## Volume per atom and density for a set of crystals of space group I4/mmm

The table lists volume per atom and density for 12 crystals of space group I4/mmm, calculated with SevenNet-l3i5 in SevenNet. The mean atomic mass is not a calculated result. It follows from the chemical formula.

```
crystal   volume per atom (Å³)  mean atomic mass (u)  density (g/cm³)
Hf2Pb3O7                15.220                  90.9              9.9
Pd                      15.673                 106.4             11.3
BaTiSb2                 31.303                 107.2              5.7
Al3InN4                  9.760                  31.5              5.4
CoCu2                   11.607                  62.0              8.9
CaAu2Si2                19.306                  98.0              8.4
Ba4As2O                 34.002                 102.2              5.0
MgCd2N2                 15.681                  55.4              5.9
Ta2O5                   19.282                  63.1              5.4
ZnCd2N2                 15.262                  63.6              6.9
AlAg2                   17.120                  80.9              7.8
CuF                     11.925                  41.3              5.7
```

A higher mean atomic mass mostly goes with a larger volume per atom in this table. Compared with MgCd2N2, Hf2Pb3O7 has a higher mean atomic mass (90.9 u against 55.4 u) but a smaller volume per atom (15.220 Å³ against 15.681 Å³), contrary to the tendency. Pd and BaTiSb2 have nearly the same mean atomic mass (106.4 u and 107.2 u) but clearly different volumes per atom (15.673 Å³ and 31.303 Å³).